## Computed shear modulus, elastic constant C13 and minimum optical phonon frequency for crystals of space group I-4m2

Below are 7 crystals of space group I-4m2 with their shear modulus, elastic constant C13 and minimum optical phonon frequency, calculated with r2SCAN using VASP.

| crystal | shear modulus (GPa) | C13 (GPa) | min. optical phonon at Γ (cm⁻¹) |
|---|---|---|---|
| Cd2HgTe3 | 14 | 34.67 | 24.0 |
| AlIn4Sb5 | 24 | 35.06 | 36.3 |
| In3As2N | 31 | 60.12 | 45.3 |
| AlIn4As5 | 32 | 47.24 | 46.0 |
| Mg3Be2Se4S | 26 | 49.99 | 49.3 |
| AlIn4P5 | 37 | 55.92 | 57.2 |
| AlIn2AsP2 | 37 | 55.43 | 57.8 |

Here is a series in which a single element moves down its group: AlIn4P5 37 GPa, AlIn4As5 32 GPa, AlIn4Sb5 24 GPa. The shear modulus goes down at every step. As a rule, a higher shear modulus comes with a higher minimum optical phonon frequency here, with some exceptions. Compare In3As2N and Mg3Be2Se4S. The shear modulus is 31 GPa for In3As2N and 26 GPa for Mg3Be2Se4S, so In3As2N has the higher shear modulus. Still, its minimum optical phonon frequency of 45.3 cm⁻¹ is lower than the 49.3 cm⁻¹ of Mg3Be2Se4S. The mean shear modulus is 32 GPa among the 4 crystals that contain aluminium and 24 GPa among the others.